This table gives the lattice parameter a and elastic constant C12 of 9 crystals of space group P-43m that contain sulfur as calculated with PET-MAD-S 1.6 in UPET 0.3.1.

| crystal | a (Å) | C12 (GPa) |
|---|---|---|
| Cs4SnS4 | 7.016 | 7.86 |
| Cs4SeS4 | 6.980 | 8.74 |
| Rb4SnS4 | 6.743 | 6.70 |
| K4SnS4 | 6.492 | 9.79 |
| Y4P2S3 | 6.433 | 35.71 |
| Hg4SeS3 | 6.003 | 47.47 |
| Cd4SeS3 | 5.940 | 52.40 |
| Zn3CdS4 | 5.511 | 59.04 |
| NbCu3S4 | 5.499 | 13.15 |

The elastic constant C12 spans from 6.70 GPa for Rb4SnS4 to 59.04 GPa for Zn3CdS4. As a rule, where the elastic constant C12 is higher, the lattice parameter a is smaller. The tendency does not hold for Hg4SeS3 compared with NbCu3S4. With 47.47 GPa its elastic constant C12 is higher than the 13.15 GPa of NbCu3S4, while its lattice parameter a of 6.003 Å is larger than 5.499 Å. Averaged over the 3 crystals that contain tin, the elastic constant C12 is 8.12 GPa, and over the remaining ones it is 36.09 GPa. Replacing one element by the next in its group, as in K4SnS4 9.79 GPa, Rb4SnS4 6.70 GPa, Cs4SnS4 7.86 GPa, changes the elastic constant C12 without a consistent direction.